Change in volume per atom and density of states near the Fermi level for a set of point defects in crystals that contain tellurium

For 11 point defects in crystals that contain tellurium, the change in volume per atom and density of states near the Fermi level were calculated with rev-vdW-DF2 using CP2K 2026.2. The results are given in the table.

| crystal | crystal structure | defect | change in volume (%) | DOS within 0.4 eV of the Fermi level (states/eV per atom) |
|---|---|---|---|---|
| TaWTe4 | P-6m2 | Ga-doped, cell of 24 atoms | 1.336 | 0.67 |
| W2Te3Se | Pm | 25% Nb | 0.559 | 0.36 |
| WMoTe3Se | Pm | 8.33% Bi | 0.134 | 0.39 |
| PtTeS | P-3m1 | Sb-doped, cell of 24 atoms | -0.207 | 0.45 |
| HfSnTe2S2 | Imma | Sb-doped, cell of 24 atoms | -0.546 | 0.37 |
| Hf2TeSe3 | P3m1 | S-doped, cell of 24 atoms | -0.843 | 0.36 |
| W3MoTe8 | Pm | 12.5% Br | -0.871 | 0.28 |
| PdPtTe2 | R3m | 12.5% As | -1.954 | 0.53 |
| HfTeSe | P-6m2 | 25% Ta | -2.722 | 0.51 |
| TiPtTe2Se2 | Pm | P-doped, cell of 24 atoms | -3.116 | 0.29 |
| WSnTe4 | P-6m2 | 25% Sb | -4.076 | 0.79 |

The data give no indication of a systematic dependence of the density of states near the Fermi level on the change in volume per atom. Of the crystals in the table, Ga-doped TaWTe4 has the largest change in volume per atom (1.336 %) and WSnTe4 with 25% Sb the smallest change in volume per atom (-4.076 %).